Computed elastic constant C44, Debye temperature and Poisson's ratio for a set of crystals that contain indium

The table lists the elastic constant C44, Debye temperature and Poisson's ratio of 16 crystals that contain indium, all calculated with PBEsol in the unnamed plane-wave code.

| crystal | structure | C44 (GPa) | elastic Debye temperature (K) | Poisson's ratio |
|---|---|---|---|---|
| MnInAsSe | R3m | 14.8 | 214.4 | 0.34 |
| InAgSe2 | P-4m2 | 20.1 | 174.9 | 0.38 |
| AlIn2Sb2P | P3m1 | 21.9 | 241.3 | 0.29 |
| InAuTe2 | I-42d | 22.6 | 155.8 | 0.36 |
| Y4InAgHg2 | R-3m | 25.0 | 208.1 | 0.33 |
| Al2InSbAs2 | P3m1 | 25.3 | 276.4 | 0.29 |
| Zn2InN | R-3m | 29.6 | 310.9 | 0.30 |
| GaInSb2 | R-3m | 34.4 | 172.1 | 0.38 |
| LaIn3 | Cu3Au type | 35.8 | 231.0 | 0.26 |
| InNiSn | half-Heusler | 40.5 | 283.1 | 0.30 |
| Mg3InC | Pm-3m | 42.7 | 424.7 | 0.23 |
| InNiAu2 | P4/mmm | 44.6 | 203.8 | 0.40 |
| InNi3Sn2 | P6/mmm | 57.1 | 337.2 | 0.30 |
| In5BN6 | P31m | 63.5 | 443.4 | 0.31 |
| Al3GaInN5 | R3m | 76.7 | 646.8 | 0.28 |
| YIn4N5 | I4/mmm | 119.2 | 510.1 | 0.25 |

As a rule, though not without exceptions, a higher Debye temperature goes with a lower Poisson's ratio in this table. Compare In5BN6 with LaIn3: a higher Debye temperature for In5BN6 (443.4 K against 231.0 K) comes with a higher Poisson's ratio (0.31 against 0.26). The Poisson's ratio ranges from 0.23 for Mg3InC to 0.40 for InNiAu2.